# Calculated volume per atom and density for crystals of space group I4/mmm that contain silicon

I ran r2SCAN calculations in VASP for 16 crystals of space group I4/mmm that contain silicon, and the table collects their volume per atom and density. The mean atomic mass is not a calculated result. It follows from the formula.

| crystal | mean atomic mass (u) | volume per atom (Å³) | density (g/cm³) |
|---|---|---|---|
| LuPt2Si2 | 124.3 | 16.74 | 12.33 |
| LaAu2Si2 | 117.8 | 19.56 | 10.00 |
| TaCo2Si2 | 71.0 | 12.46 | 9.46 |
| Hf4Co4Si7 | 76.4 | 13.58 | 9.34 |
| TaSi2 | 79.0 | 14.53 | 9.03 |
| LuPd2Si2 | 88.8 | 16.56 | 8.90 |
| W2MoSi6 | 70.2 | 13.42 | 8.69 |
| LuNi2Si2 | 69.7 | 14.29 | 8.10 |
| CeRu2Si2 | 79.7 | 16.93 | 7.82 |
| NiIr2Si6 | 68.0 | 14.53 | 7.77 |
| ZrCo2Si2 | 53.1 | 13.28 | 6.63 |
| Co3Ru2Si10 | 44.0 | 13.39 | 5.45 |
| Co3Ni2Si10 | 38.3 | 12.60 | 5.05 |
| CaNi2Si2 | 42.7 | 15.16 | 4.68 |
| Ti4AlSi3 | 37.8 | 14.62 | 4.30 |
| TiSi2 | 34.7 | 14.08 | 4.09 |

Of all entries, LuPt2Si2 has the highest density, at 12.33 g/cm³, and TiSi2 has the lowest, at 4.09 g/cm³. As a rule, the higher the density, the higher the mean atomic mass, although the trend is not strict. One exception is TaCo2Si2: its density is higher than that of LuPd2Si2 (9.46 g/cm³ against 8.90 g/cm³), yet its mean atomic mass is lower (71.0 u against 88.8 u). I would have expected LuPd2Si2 to be denser than TaCo2Si2, given its heavier atoms. Its volume per atom is larger, though (16.56 Å³ against 12.46 Å³), and with density equal to mean atomic mass over volume per atom, that explains the result. Mean density: 9.78 g/cm³ for the 3 crystals that contain lutetium, 7.10 g/cm³ for all others. Down the group, the density rises each time: LuNi2Si2 8.10 g/cm³, LuPd2Si2 8.90 g/cm³, LuPt2Si2 12.33 g/cm³.